Table of calculated exciton binding energy and refractive index at 589 nm with excitons: crystals of four elements

For 13 crystals of four elements, the exciton binding energy and refractive index at 589 nm with excitons were calculated with G0W0+BSE using VASP 6.6.1, and the results are given in the table. The calculations were carried out on structures that had already been relaxed with r2SCAN. Unlike the other quantities, the mean atomic mass was not calculated but derived from the formula.

| crystal | structure | mean atomic mass (u) | binding energy of the lowest direct exciton (eV) | refractive index at 589 nm, with excitons |
|---|---|---|---|---|
| BaSrZr2O6 | I-42m | 50 | 0.498 | 2.19 |
| Cd2BiSbO6 | R3 | 65 | 0.508 | 2.48 |
| Ca3HfTiO7 | I4mm | 38 | 0.546 | 2.08 |
| ZrHf2TiO8 | C2/m | 52 | 0.597 | 2.18 |
| BaCaZr2O6 | P4/mmm | 46 | 0.601 | 2.09 |
| BaCaHf2O6 | P4/mmm | 63 | 0.605 | 2.04 |
| Ba2ZrTiO6 | P4mm | 51 | 0.623 | 2.21 |
| Ca2TaAlO6 | Fm-3m | 38 | 0.860 | 2.02 |
| Sr2TaAlO6 | Fm-3m | 48 | 0.954 | 2.03 |
| Ba2TaAlO6 | Fm-3m | 58 | 0.964 | 2.10 |
| CuBC4N4 | P-43m | 18 | 1.561 | 1.91 |
| CaCdC2O6 | R-3 | 27 | 1.857 | 1.78 |
| CaZnC2O6 | R-3 | 23 | 2.465 | 1.76 |

An inverse relation between refractive index at 589 nm with excitons and exciton binding energy is seen: the crystals with a higher refractive index at 589 nm with excitons mostly show a smaller exciton binding energy. Counter to the trend, Ba2ZrTiO6 shows an exciton binding energy of 0.623 eV, which is larger than the 0.546 eV found for Ca3HfTiO7, even though Ba2ZrTiO6 has the higher refractive index at 589 nm with excitons (2.21 against 2.08).